Minimum direct gap, mean nearest-neighbour distance, density and formation energy of selected crystals that contain chromium

The table below lists minimum direct gap, mean nearest-neighbour distance, density and formation energy for 6 crystals that contain chromium, calculated with LDA in SIESTA 5.4.2.

```
crystal       structure  minimum direct gap (eV)  mean nearest-neighbour distance (Å)  density (g/cm³)  formation energy (eV/atom)
ScCrO3              R3c                    1.312                                1.951            4.836                      -3.226
CrW3O12              Cm                    0.989                                1.762            6.229                      -2.350
Na6Cr2BrClO8       P4mm                    2.791                                2.004            2.946                      -2.186
CrBiO3              R3c                    0.831                                2.025            9.261                      -1.994
CrSbO3              R3c                    1.155                                1.994            6.617                      -1.913
Cr2Ag6BrClO8       P4mm                    1.276                                2.003            6.095                      -1.143
```

Crystals with a higher density tend to have a smaller minimum direct gap, though not without exceptions. The tendency breaks for CrSbO3 and CrW3O12. Although the density of CrSbO3 (6.617 g/cm³) is higher than that of CrW3O12 (6.229 g/cm³), the minimum direct gap of CrSbO3 (1.155 eV) is larger than that of CrW3O12 (0.989 eV). Density ranges from 2.946 g/cm³ for Na6Cr2BrClO8 to 9.261 g/cm³ for CrBiO3. With LDA, volumes are usually a bit smaller than measured. The densities are a bit high as a result.